We calculated the Fermi velocities for 12 crystals of space group P3m1 with LDA in GPAW, and the results are listed below. The crystal structures themselves come from an earlier relaxation with rev-vdW-DF2, a separate method. One column is different from the rest: the mean atomic mass follows from the formula and is not a calculated result.

```
crystal  mean Fermi velocity (×10⁵ m/s)  mean atomic mass (u)
Cr2PI                             1.347                    65
Mn2PBr                            1.760                    55
TaInPI                            2.607                   113
PtSeS                             3.561                   102
VPbAsN                            4.749                    87
SiBiI                             5.512                   121
Ge2PbC                            5.581                    91
HfPbAsN                           7.593                   119
GaInBiN                           9.379                   102
GeTeSe                            9.452                    93
InBAsN                            9.574                    54
GaBAsN                           10.072                    42
```

Knowing the Fermi velocity of a crystal here does not tell you much about its mean atomic mass. The Fermi velocity is almost equal for GeTeSe (9.452 ×10⁵ m/s) and InBAsN (9.574 ×10⁵ m/s). Their mean atomic mass, however, differs clearly, with 93 u for GeTeSe and 54 u for InBAsN. The Fermi velocity runs from 1.347 ×10⁵ m/s for Cr2PI up to 10.072 ×10⁵ m/s for GaBAsN.